Here are 11 crystals that contain cadmium with their longitudinal speed of sound, formation energy and Young's modulus. Every value comes from a SevenNet-l3i5 calculation in SevenNet.

```
crystal         structure  longitudinal speed of sound (km/s)  formation energy (eV/atom)  Young's modulus (GPa)
Mg2Cd2SeS3             Cm                                4.46                      −0.988                   44.6
Cd3HgTe2S2             Cm                                3.12                      −0.407                   32.8
MgCd2SeS2            P3m1                                4.12                      −0.866                   43.2
Al4CdSnO8            C2/m                                7.06                      −2.114                  149.8
MnCdTe2               R3m                                3.21                      −0.293                   30.5
Cd4Hg2TeSe5          P3m1                                3.07                      −0.462                   33.0
ZnCd2Hg3Te3Se3         Cm                                2.87                      −0.353                   32.2
Ga2CdO4                Cc                                4.17                      −1.556                   57.8
Cd4PbSe5             C2/m                                3.65                      −0.497                   64.8
Rb2Cd8AsP5           P2/m                                3.17                      −0.213                   40.0
MgZn2Cd2Te5          Imm2                                3.35                      −0.551                   38.7
```

A higher Young's modulus usually comes with a higher longitudinal speed of sound here, with some exceptions. Compare Cd4Hg2TeSe5 and MnCdTe2. The Young's modulus of Cd4Hg2TeSe5 is higher (33.0 GPa against 30.5 GPa), but its longitudinal speed of sound is lower (3.07 km/s against 3.21 km/s). Al4CdSnO8 has the highest Young's modulus in the table, 149.8 GPa, while MnCdTe2 has the lowest, 30.5 GPa. For the 5 crystals that contain tellurium, the mean Young's modulus comes to 33.4 GPa. The others average 66.7 GPa. Whether all of these crystals can be made is not something these calculations show. Some exist only on paper so far.